# Density of states near the Fermi level, surface energy and work function of films with (10-10) faces

This record gives calculated density of states near the Fermi level, surface energy and work function for 14 films with (10-10) faces. The calculations were run in CP2K 2026.2 with PBE.

| crystal | crystal structure | film | DOS within 0.2 eV of the Fermi level (states/eV per atom) | surface energy (J/m²) | work function (eV) |
|---|---|---|---|---|---|
| TiS(10-10) | NiAs type | 11.3 Å | 0.878 | 1.056 | 4.034 |
| TiTaAlC(10-10) | P-3m1 | 13.3 Å | 0.536 | 2.850 | 3.918 |
| PdPtSi(10-10) | P-62m | 22.4 Å | 0.234 | 1.560 | 4.829 |
| NiPdSi(10-10) | P-62m | 10.6 Å | 0.341 | 1.758 | 4.570 |
| TiWN2(10-10) | P-3m1 | 7.3 Å | 0.523 | 2.117 | 4.330 |
| WN(10-10) | NiAs type | 9.8 Å | 0.296 | 1.097 | 5.125 |
| GaSn(10-10) | NiAs type | 3.8 Å | 0.631 | 0.454 | 4.045 |
| Mo2N(10-10) | P6_3/mmc | 5.0 Å | 0.643 | 2.550 | 4.703 |
| NiCuTe2(10-10) | P-3m1 | 10.8 Å | 0.610 | 0.395 | 4.766 |
| Pt2Ge(10-10) | P-62m | 17.8 Å | 0.279 | 1.317 | 4.922 |
| TaNbC2(10-10) | R-3m | 3.7 Å | 0.478 | 2.811 | 3.815 |
| In3Ni2(10-10) | P-3m1 | 7.7 Å | 0.524 | 1.129 | 4.319 |
| ZrHf(10-10) | R-3m | 3.7 Å | 1.665 | 1.647 | 3.794 |
| LaInPt(10-10) | P-62m | 13.4 Å | 0.771 | 1.070 | 2.947 |

The density of states near the Fermi level ranged from 0.234 states/eV per atom for PdPtSi(10-10) to 1.665 states/eV per atom for ZrHf(10-10). Crystals with a larger work function generally had a lower density of states near the Fermi level. The trend did not hold for Mo2N(10-10) compared with TaNbC2(10-10). Although Mo2N(10-10) had the larger work function (4.703 eV versus 3.815 eV), its density of states near the Fermi level (0.643 states/eV per atom) was higher than that of TaNbC2(10-10) (0.478 states/eV per atom).